## On the outward shift of the neighbours and maximum shift of a host atom of point defects in crystals that contain germanium

The following table gives the calculated outward shift of the neighbours and maximum shift of a host atom of 16 point defects in crystals that contain germanium. The calculations were carried out with PBE in GPAW.

| crystal | crystal structure | defect | mean outward shift of neighbours (Å) | max. shift of a host atom (Å) |
|---|---|---|---|---|
| Zr2SiGeO8 | I-4 | O vacancy (next to 1 Ge), cell of 23 atoms | -0.34 | 0.34 |
| Si3Ge7 | R3m | Ge vacancy (site 3 of 7), cell of 29 atoms | -0.29 | 0.31 |
| Si4GeC3 | P-43m | C-on-Si antisite, cell of 32 atoms | -0.26 | 0.27 |
| Si2Ge | Cm | Si vacancy (site 2 of 8), cell of 35 atoms | -0.17 | 0.57 |
| Ge | R-3m | Ge vacancy, +1.6% biaxial strain in the (111) plane, cell of 31 atoms | -0.15 | 0.25 |
| Si2GeSn | Pmm2 | Ge-on-Sn antisite, −2.4% biaxial strain in the (001) plane, cell of 32 atoms | -0.13 | 0.13 |
| Si2GeN4 | Pm | N vacancy (site 3 of 8), cell of 27 atoms | -0.08 | 0.16 |
| GeBi2Te4 | – | Te vacancy (next to 3 Bi and 3 Ge), sheet, cell of 27 atoms | -0.06 | 0.33 |
| GeSb2Te4 | – | Sb-on-Te antisite (next to 3 Ge and 3 Sb), sheet, cell of 28 atoms | -0.06 | 0.16 |
| SiGe | Imm2 | Si-on-Ge antisite (site 4 of 5), cell of 50 atoms | -0.04 | 0.04 |
| SiGe5N8 | I-4 | N vacancy (next to 2 Ge and 1 Si), cell of 27 atoms | -0.04 | 0.17 |
| GaGeTe | – | Ge-on-Te antisite, sheet, cell of 24 atoms | -0.03 | 0.04 |
| GeSnO4 | Pmn2_1 | Sn vacancy, cell of 23 atoms | 0.08 | 0.30 |
| Ge2SeS | – | Se-on-Ge antisite (next to 1 S and 2 Se), sheet, cell of 32 atoms | 0.15 | 0.35 |
| Si5Ge6Sn | Cm | Sn-on-Si antisite (site 4 of 5), cell of 36 atoms | 0.17 | 0.17 |
| Ge4SnC3 | P3m1 | Ge vacancy (site 4 of 4), cell of 31 atoms | 0.36 | 0.49 |

When the entries are compared, no systematic connection is found between the outward shift of the neighbours and the maximum shift of a host atom.